**Distance to the site's neighbours, substitution energy and change in volume per atom for point defects in crystals that contain selenium**

The table lists the distance to the site's neighbours, substitution energy and change in volume per atom of 9 point defects in crystals that contain selenium. All values were calculated with rev-vdW-DF2 in VASP.

```
crystal     crystal structure                      defect  mean distance to neighbours (Å)  substitution energy (eV)  change in volume (%)
NbMoSe4                 P-6m2  In-doped, cell of 24 atoms                             2.72                     3.906                  3.68
Hf2PtSe4S2               P3m1  Bi-doped, cell of 36 atoms                             2.77                     1.148                  3.11
Mo2Te2SeS                P3m1  In-doped, cell of 24 atoms                             2.78                     3.374                  3.06
Pt4Se5S3                 P3m1  Nb-doped, cell of 36 atoms                             2.63                    -0.689                  2.03
WTeSe                   P-6m2  Sc-doped, cell of 24 atoms                             2.66                    -1.189                  1.74
W2SeS3                   P3m1   I-doped, cell of 24 atoms                             2.80                     1.855                  1.58
MoSnSe4                 P-6m2  As-doped, cell of 24 atoms                             2.60                     0.958                 -1.90
VMoTe3Se                 P3m1   P-doped, cell of 24 atoms                             2.39                     0.388                 -2.32
ZrPtSe2S2                P3m1   V-doped, cell of 24 atoms                             2.50                     2.515                 -3.22
```

Of all entries, In-doped NbMoSe4 shows the largest change in volume per atom, 3.68 %. At the other end is V-doped ZrPtSe2S2, with -3.22 %. In most cases, where the change in volume per atom is larger, the distance to the site's neighbours is larger. In-doped NbMoSe4 goes against this. Its change in volume per atom is larger than that of I-doped W2SeS3 (3.68 % against 1.58 %). Yet its distance to the site's neighbours is smaller (2.72 Å against 2.80 Å).

Neutral defects only. The reference for exchanged atoms is the pure elements.